This table gives effective electron mass, minimum direct gap and effective hole mass for 10 crystals of three elements. Calculations done in VASP 6.6.1 at the SCAN+rVV10 level. Mean atomic mass is not a calculated result. It follows from the formula.

| crystal | structure | electron mass (mₑ) | mean atomic mass (u) | minimum direct gap (eV) | hole mass (mₑ) |
|---|---|---|---|---|---|
| SrHfO3 | I4/mcm | 0.604 | 63 | 4.66 | 2.15 |
| GaBN2 | P-4m2 | 0.456 | 27 | 3.91 | 0.53 |
| TaIrGe | half-Heusler | 0.270 | 149 | 1.87 | 0.59 |
| HfCdN2 | P3m1 | 0.226 | 80 | 1.42 | 0.38 |
| HgPtS2 | P3m1 | 0.333 | 115 | 1.36 | 0.56 |
| Pb2SeS | P-4m2 | 0.425 | 131 | 0.95 | 0.54 |
| Zn3HgSe4 | P-4m2 | 0.080 | 89 | 0.87 | 0.20 |
| In3AsP2 | I-4m2 | 0.045 | 80 | 0.62 | 0.11 |
| In3AsP2 | P-4m2 | 0.044 | 80 | 0.62 | 0.11 |
| PdSnS | Pca2_1 | 0.682 | 86 | 0.44 | 0.43 |

Sorting by minimum direct gap roughly sorts by effective hole mass too. A larger minimum direct gap mostly goes with a larger effective hole mass. GaBN2 and HgPtS2 go against this. Minimum direct gap: 3.91 eV for GaBN2, 1.36 eV for HgPtS2. Effective hole mass: 0.53 mₑ for GaBN2, 0.56 mₑ for HgPtS2. So GaBN2 has the larger minimum direct gap but the smaller effective hole mass.

HfCdN2 also goes against the trend when compared with Pb2SeS. Its minimum direct gap is larger (1.42 eV vs. 0.95 eV). Yet its effective hole mass is smaller (0.38 mₑ vs. 0.54 mₑ). Minimum direct gap runs from 0.44 eV for PdSnS up to 4.66 eV for SrHfO3.